Calculated quantities: minimum optical phonon frequency, shear modulus and density. Set: 6 crystals of space group Cmmm. Method: LDA. Program: VASP 6.6.1.

```
crystal  min. optical phonon at Γ (cm⁻¹)  shear modulus (GPa)  density (g/cm³)
Na3Pb2                                42                  8.3             5.62
Al2Co                               -110                 65.8             5.11
RhIr3O8                              164                104.4            10.82
GeSnO4                               116                111.9             6.70
NbWO4                                126                126.3             8.46
VWO4                                 140                137.9             8.19
```

Of all entries, RhIr3O8 has the highest density, 10.82 g/cm³, and Al2Co the lowest, 5.11 g/cm³. Crystals with a higher density mostly have a higher minimum optical phonon frequency as well. The tendency does not hold for NbWO4 compared with VWO4. Although the density of NbWO4 is higher (8.46 g/cm³ against 8.19 g/cm³), its minimum optical phonon frequency, 126 cm⁻¹, is lower than the 140 cm⁻¹ of VWO4. Phonon frequencies are tabulated in the usual convention, with imaginary frequencies entered as negative numbers. Any negative entry therefore marks the structure as unstable in its present form.